Crystals that contain magnesium: effective electron mass, volume per atom and minimum direct gap

The effective electron mass, volume per atom and minimum direct gap of 11 crystals that contain magnesium were obtained from r2SCAN calculations run in the unnamed plane-wave code, and the results are tabulated here. The mean atomic mass in the table was not a result of the calculations but followed from the formula.

```
crystal       structure  electron mass (mₑ)  volume per atom (Å³)  mean atomic mass (u)  minimum direct gap (eV)
Mg3Cd2Te3Se2         Cm                0.18                  31.4                    84                     1.89
Mg2ZnCdSe4        I-42m                0.17                  25.9                    68                     2.24
Ba4MgZr5O15        Cmmm                0.89                  14.6                    51                     3.79
MgZn4SeS4           R3m                0.19                  20.8                    49                     2.22
MgGaInS4            R3m                0.22                  21.6                    48                     1.34
Mg2Zn2SeS3         P3m1                0.22                  21.9                    44                     2.45
Mg4TeS3              Pm                0.26                  25.0                    40                     2.73
SrMgO2           P4/mmm                0.31                  14.0                    36                     2.70
MgZrN2             P3m1                0.84                  12.7                    36                     3.40
Mg6SeS5           P-62m                0.42                  18.2                    32                     3.87
Mg2GeO4           P-3m1                0.40                  11.0                    26                     4.30
```

The minimum direct gap ranged from 1.34 eV for MgGaInS4 to 4.30 eV for Mg2GeO4. Where the minimum direct gap was larger, the effective electron mass was usually larger too. The tendency did not hold for Mg2ZnCdSe4 and MgGaInS4. Mg2ZnCdSe4 had a minimum direct gap of 2.24 eV and an effective electron mass of 0.17 mₑ, while MgGaInS4 had 1.34 eV and 0.22 mₑ, so the larger minimum direct gap came with the smaller effective electron mass. These calculations did not establish that all of the crystals can be made. Some of them have been described only on paper.